Table of Debye temperature, Poisson's ratio, lattice parameter a and density for crystals with the zinc-blende structure

Here you find 13 crystals with the zinc-blende structure. For each of them, the Debye temperature, Poisson's ratio, lattice parameter a and density were calculated with PBE in VASP, and the table shows the results.

```
crystal  elastic Debye temperature (K)  Poisson's ratio  a (Å)  density (g/cm³)
TlCl                              33.0             0.48   7.20            4.268
CdO                              224.5             0.41   5.15            6.229
TiC                              456.5             0.39   4.73            3.760
YN                               338.2             0.37   5.28            4.653
CdTe                             156.3             0.34   6.62            5.497
MgS                              367.5             0.34   5.69            2.030
TaC                              369.3             0.34   4.83           11.354
MgTe                             189.8             0.34   6.51            3.661
InSb                             190.1             0.27   6.63            5.381
GaN                              607.5             0.25   4.55            5.907
GaP                              427.9             0.23   5.50            4.008
SnC                              464.8             0.22   5.09            6.593
BN                              1892.9             0.12   3.63            3.459
```

The density and the lattice parameter a vary here without any evident relation to each other. On average, the density is 7.236 g/cm³ for the 3 crystals that contain carbon. For the remaining crystals it is 4.509 g/cm³. The volumes here come from PBE, which usually places them slightly above measured values. The densities are therefore slightly too low.